### Comparing distance to the site's neighbours and change in volume per atom among point defects in crystals that contain tungsten

Here we look at 6 point defects in crystals that contain tungsten. Their distance to the site's neighbours and change in volume per atom, as listed below, are results of calculations with EAM, performed in LAMMPS.

| crystal | crystal structure | defect | mean distance to neighbours (Å) | change in volume (%) |
|---|---|---|---|---|
| TaW | Cmmm | 6.25% Mo | 2.79 | -0.016 |
| TiCu4W | F-43m | 12.5% Ta | 2.86 | 0.091 |
| Ti2W5 | Fmmm | 25% Zr | 2.83 | 1.205 |
| W | bcc | 6.25% Co | 2.71 | -0.944 |
| W2Mo | I4/mmm | Fe-doped, cell of 27 atoms | 2.71 | -0.808 |
| WMo2 | C2/m | Pb-doped, cell of 36 atoms | 2.85 | 2.211 |

When we compare distance to the site's neighbours and change in volume per atom, we find that the two tend to rise together: a larger distance to the site's neighbours mostly goes with a larger change in volume per atom. Not every crystal fits this picture. For TiCu4W with 12.5% Ta the distance to the site's neighbours is 2.86 Å, which is larger than the 2.83 Å of Ti2W5 with 25% Zr, but for Ti2W5 with 25% Zr the change in volume per atom is 1.205 %, and that of TiCu4W with 12.5% Ta, 0.091 %, is smaller.